### The minimum direct gaps of crystals of space group Pm, calculated

For 11 crystals of space group Pm, the table shows minimum direct gaps. These are results of PBE calculations run in Quantum ESPRESSO. Mean atomic mass is not a calculated result. It follows from the formula.

| crystal | mean atomic mass (u) | minimum direct gap (eV) |
|---|---|---|
| ScAl3N4 | 22.74 | 3.666 |
| MgZnO2 | 30.42 | 2.243 |
| YGa2BN4 | 36.90 | 1.956 |
| Mg4Te2SeS | 57.93 | 1.543 |
| Mg3Zn4CdO8 | 35.93 | 1.426 |
| MgZn7O8 | 38.12 | 1.015 |
| B3As3N8 | 26.38 | 0.995 |
| Li5In3O4 | 36.93 | 0.886 |
| Al2In4AsP5 | 61.92 | 0.776 |
| Si3Ge | 39.22 | 0.667 |
| Al2In2SbAs2P | 73.27 | 0.316 |

As a rule, though with exceptions, a crystal with a higher mean atomic mass here has a smaller minimum direct gap. One exception: YGa2BN4 has a higher mean atomic mass than B3As3N8, 36.90 u against 26.38 u, but a larger minimum direct gap, 1.956 eV against 0.995 eV. Taking the 3 crystals that contain nitrogen, the minimum direct gap averages 2.206 eV, against 1.109 eV for the remainder. ScAl3N4 has the largest minimum direct gap in the table, at 3.666 eV, and Al2In2SbAs2P the smallest, at 0.316 eV.